## Crystals that contain antimony: band gap and effective electron mass

This table covers 7 crystals that contain antimony. It gives their band gap and effective electron mass, calculated with PBE+SOC. The program was SIESTA. The atomic positions and cells were relaxed with PBEsol before this step. The mass column needs no calculation. The formula fixes it.

```
crystal       structure  band gap (eV)  electron mass (mₑ)  mean atomic mass (u)
K3Sb              Fm-3m          0.799                0.12                 59.76
AlBSbAs             R3m          0.642                0.33                 58.62
Li3Sb             Fm-3m          0.481                0.35                 35.65
AlGaSbAs            R3m          0.391                0.10                 73.35
Na3Sb             Fm-3m          0.348                0.05                 47.68
Ga5InSbAs2P3         Pm          0.345                0.06                 69.00
Ga5InSb2AsP3         Pm          0.330                0.05                 72.90
```

Series: Li3Sb 0.35 mₑ, Na3Sb 0.05 mₑ, K3Sb 0.12 mₑ. One element is replaced by the next one down its group. The effective electron mass shows no steady trend. There is a positive tendency. Where the effective electron mass is larger, the band gap is mostly larger too. Compare Li3Sb and K3Sb. The effective electron mass of Li3Sb is larger: 0.35 mₑ against 0.12 mₑ. But its band gap is smaller: 0.481 eV against 0.799 eV. The mean effective electron mass is 0.07 mₑ for the 3 crystals that contain gallium, and 0.21 mₑ for the rest.